Calculated minimum direct gap and mean nearest-neighbour distance of films that contain oxygen

The minimum direct gap and mean nearest-neighbour distance of 6 films that contain oxygen are collected here. Each value is the result of a calculation with vdW-DF-C09 in SIESTA.

| crystal | crystal structure | film | minimum direct gap (eV) | mean nearest-neighbour distance (Å) |
|---|---|---|---|---|
| LaCuSeO(100) | P4/nmm | 6.0 Å | 1.28 | 2.3552 |
| MgZnO2(110) | P4/mmm | 4.3 Å | 2.71 | 2.1172 |
| Lu2O3(0001) | P-3m1 | 11.4 Å | 3.70 | 2.2232 |
| LaYO3(010) | P2_1/m | 3.7 Å | 3.92 | 2.1888 |
| LaTaO4(010) | P2/c | 5.7 Å | 4.24 | 1.9710 |
| NaClO3(001) | P2_1/m | 18.7 Å | 4.61 | 1.7222 |

As a rule here, the mean nearest-neighbour distance is smaller in crystals whose minimum direct gap is larger. Lu2O3(0001) and MgZnO2(110) go against this. Although Lu2O3(0001) has the larger minimum direct gap of the two (3.70 eV and 2.71 eV), its mean nearest-neighbour distance of 2.2232 Å is larger than the 2.1172 Å of MgZnO2(110). NaClO3(001) has the largest minimum direct gap in the table, 4.61 eV. The smallest minimum direct gap belongs to LaCuSeO(100), at 1.28 eV.